# Computed volume per atom and Fermi velocity of crystals that contain tantalum

Using SIESTA at the vdW-DF-C09 level, we obtain the volume per atom and Fermi velocity of 11 crystals that contain tantalum, listed in the table.

| crystal | structure | volume per atom (Å³) | mean Fermi velocity (×10⁵ m/s) |
|---|---|---|---|
| TaC | zinc blende | 13.8 | 6.9 |
| TaIr3 | Cu3Au type | 14.7 | 6.1 |
| TaS2 | CdI2 type | 18.4 | 5.5 |
| TaRu3 | Cu3Au type | 14.4 | 4.9 |
| Ta2RuRe | Heusler | 15.8 | 4.6 |
| TaAgP2 | R-3m | 16.8 | 4.0 |
| TaP | WC type | 15.6 | 3.6 |
| TaAl3 | I4/mmm | 15.8 | 3.4 |
| TaNbN2 | P3m1 | 12.9 | 3.2 |
| TaVC | P3m1 | 12.2 | 2.7 |
| TaNbP2 | P3m1 | 18.9 | 2.2 |

TaNbP2 has the largest volume per atom in the table (18.9 Å³), and TaVC has the smallest volume per atom (12.2 Å³). The volume per atom does not follow the Fermi velocity in any clear way across these crystals. The mean volume per atom is 17.1 Å³ among the 3 crystals that contain phosphorus and 14.8 Å³ among the others.